### Computed lattice parameter a and net spin moment per atom of crystals with the Heusler structure that contain platinum

The table lists 7 crystals with the Heusler structure that contain platinum. For each one it gives the lattice parameter a and net spin moment per atom. All values were calculated with r2SCAN in VASP.

```
crystal  a (Å)  net moment per atom (μB)
NbCo2Pt   6.06                     0.890
FePd2Pt   6.18                     1.040
MnGaPt2   6.19                     1.089
MnPt2Sn   6.42                     1.093
MnPt2Sb   6.48                     1.150
FeCoPt2   6.07                     1.527
FeCo2Pt   5.87                     1.826
```

The lattice parameter a ranges from 5.87 Å for FeCo2Pt up to 6.48 Å for MnPt2Sb. The lattice parameter a and the net spin moment per atom show no clear link in this table.